Here are degree of spin polarisation near the Fermi level, density of states near the Fermi level and net spin moment per atom for 17 crystals of three elements. None of these are measured. They were calculated with vdW-DF-C09 in SIESTA. These calculations start from structures relaxed with PBEsol. Note on the mass column: it is taken from the formula, not from the calculations.

| crystal | structure | degree of spin polarisation (%) | mean atomic mass (u) | DOS within 0.2 eV of the Fermi level (states/eV per atom) | net moment per atom (μB) |
|---|---|---|---|---|---|
| MnNi6Pd | P4/mmm | 27.24 | 64.19 | 1.49 | 0.78 |
| CoCu2Ag | P-6m2 | 52.40 | 73.47 | 0.70 | 0.41 |
| Mn2NiPd | P4/mmm | 47.32 | 68.75 | 0.61 | 2.16 |
| Cr2CoSe4 | C2/m | 42.55 | 68.40 | 0.46 | 0.99 |
| MnCoNi6 | P4/mmm | 58.43 | 58.25 | 1.21 | 1.07 |
| NiAgIr6 | P-6m2 | 4.08 | 164.99 | 1.92 | 0.10 |
| Mn4Al5Ni | P4/mmm | 32.45 | 41.34 | 0.51 | 0.86 |
| MnFeMo2 | P4/mmm | 18.76 | 75.67 | 1.18 | 0.51 |
| MnFeNi6 | P4/mmm | 29.32 | 57.87 | 0.78 | 1.18 |
| FeMoSi2 | P2_1 | 3.48 | 51.99 | 0.79 | 0.07 |
| Al2CoIr | P4/mmm | 11.89 | 76.28 | 0.33 | 0.04 |
| Fe4Ni3Pt | C2/m | 38.57 | 74.32 | 0.61 | 1.59 |
| SrRuO3 | I4/mcm | 16.05 | 47.34 | 0.59 | 0.30 |
| InFe2O4 | R-3m | 88.80 | 41.50 | 0.54 | 1.28 |
| MnBiO3 | R3c | 93.33 | 62.38 | 0.14 | 0.80 |
| MnNi5Pt2 | Cmmm | 38.00 | 92.32 | 1.42 | 0.84 |
| Al6WMo | C2/m | 1.73 | 55.21 | 0.65 | 0.02 |

The net spin moment per atom ranges from 0.02 μB for Al6WMo to 2.16 μB for Mn2NiPd. As a rule, a larger net spin moment per atom comes with a higher degree of spin polarisation near the Fermi level. The rule is not strict. Compare MnFeNi6 with CoCu2Ag. MnFeNi6 has the larger net spin moment per atom: 1.18 μB against 0.41 μB. Its degree of spin polarisation near the Fermi level is lower, though: 29.32 % against 52.40 %. Group the crystals. 3 of them contain molybdenum, with a mean net spin moment per atom of 0.20 μB. The others give a mean of 0.89 μB.